### Band gaps in crystals of space group P-3m1 that contain phosphorus

Here we compare 11 crystals of space group P-3m1 that contain phosphorus. We calculate their band gaps with LDA, using GPAW. Before these calculations, we relax the crystal structures with PBEsol. We obtain the mean atomic mass from the formula alone, not from the calculations. With LDA, calculated band gaps usually fall below the measured ones.

| crystal | mean atomic mass (u) | band gap (eV) |
|---|---|---|
| BaLi2MgP2O8 | 26 | 4.9 |
| Mg3P2 | 27 | 1.1 |
| BaNa2MgP2O8 | 28 | 4.9 |
| K2BaMgP2O8 | 31 | 5.4 |
| Rb2BaMgP2O8 | 37 | 5.2 |
| BaMgAg2P2O8 | 41 | 2.0 |
| CaZn2P2 | 47 | 0.7 |
| SrMn2P2 | 52 | 0.0 |
| Sr3P2 | 65 | 0.5 |
| SrCd2P2 | 75 | 0.7 |
| TaNb2P3 | 77 | 0.0 |

On the whole, the crystals with the larger band gap have the lower mean atomic mass. Compare Rb2BaMgP2O8 and Mg3P2. The band gap of Rb2BaMgP2O8 is larger, 5.2 eV against 1.1 eV, but its mean atomic mass is higher: 37 u against 27 u. Splitting the table, we find a mean band gap of 4.5 eV among the 5 crystals that contain oxygen and 0.5 eV among the remaining ones.